**Calculated mean nearest-neighbour distance and density of states near the Fermi level for crystals of space group Cmm2**

The table gives mean nearest-neighbour distance and density of states near the Fermi level for 8 crystals of space group Cmm2, calculated with LDA in VASP.

| crystal | mean nearest-neighbour distance (Å) | DOS within 0.2 eV of the Fermi level (states/eV per atom) |
|---|---|---|
| TaNbWMo3 | 2.7138 | 0.511 |
| TaNbAgMo3 | 2.7072 | 0.775 |
| TiTaW2 | 2.7006 | 1.085 |
| TaNbAlMo3 | 2.6909 | 0.496 |
| TiTaNbMo3 | 2.6865 | 0.894 |
| TiTaWMo | 2.6751 | 1.026 |
| TaNbNiMo3 | 2.5863 | 0.743 |
| WTeSe3O3 | 2.1062 | 0.601 |

Across these crystals, mean nearest-neighbour distance and density of states near the Fermi level appear unrelated. Split by whether they contain titanium, the crystals give mean densities of states near the Fermi level of 1.002 states/eV per atom for the 3 that do and 0.625 states/eV per atom for the others.